## Crystals of space group I4mm, calculated volume per atom and density

Calculated with PBE in VASP: volume per atom and density for 9 crystals of space group I4mm. The mean atomic mass is fixed by the formula and is not a result of the runs.

| crystal | mean atomic mass (u) | volume per atom (Å³) | density (g/cm³) |
|---|---|---|---|
| SiN | 21.0 | 9.97 | 3.5 |
| PrBe3Si | 39.2 | 14.70 | 4.4 |
| ZrC | 51.6 | 13.25 | 6.5 |
| CeGa3B | 72.0 | 16.72 | 7.2 |
| HoAuF4 | 73.0 | 17.86 | 6.8 |
| LaIrSi3 | 83.1 | 18.27 | 7.6 |
| NaTa3O3 | 87.7 | 12.24 | 11.9 |
| TaTe2H | 109.3 | 20.91 | 8.7 |
| SnTe | 123.2 | 33.41 | 6.1 |

Mean atomic mass tends to be higher where volume per atom is larger. CeGa3B and NaTa3O3 go against this: CeGa3B has the larger volume per atom (16.72 Å³ against 12.24 Å³) but the lower mean atomic mass (72.0 u against 87.7 u). Volume per atom spans from 9.97 Å³ for SiN to 33.41 Å³ for SnTe.